The table lists 6 crystals of space group Im-3m with their lattice parameter a and formation energy, calculated with SevenNet-0+D3(BJ) in SevenNet 0.13.0. The mean atomic mass was obtained from the chemical formula rather than from the calculations.

```
crystal      a (Å)  mean atomic mass (u)  formation energy (eV/atom)
Sr4ZrTi3O12  7.968                 38.86                     −3.2721
Sr4Zr3TiO12  8.230                 43.20                     −3.2819
BaSr3Zr4O12  8.379                 47.85                     −3.3149
Ba3SrZr4O12  8.435                 52.82                     −3.3407
LaY3Al4O12   7.430                 35.28                     −3.3735
La3YAl4O12   7.523                 40.28                     −3.4289
```

Comparing any two crystals, the one with the larger lattice parameter a usually has the higher mean atomic mass too. For Sr4ZrTi3O12 and La3YAl4O12, the lattice parameter a is 7.968 Å and 7.523 Å, and the mean atomic mass is 38.86 u and 40.28 u. Here the crystal with the larger lattice parameter a has the lower mean atomic mass, against the tendency.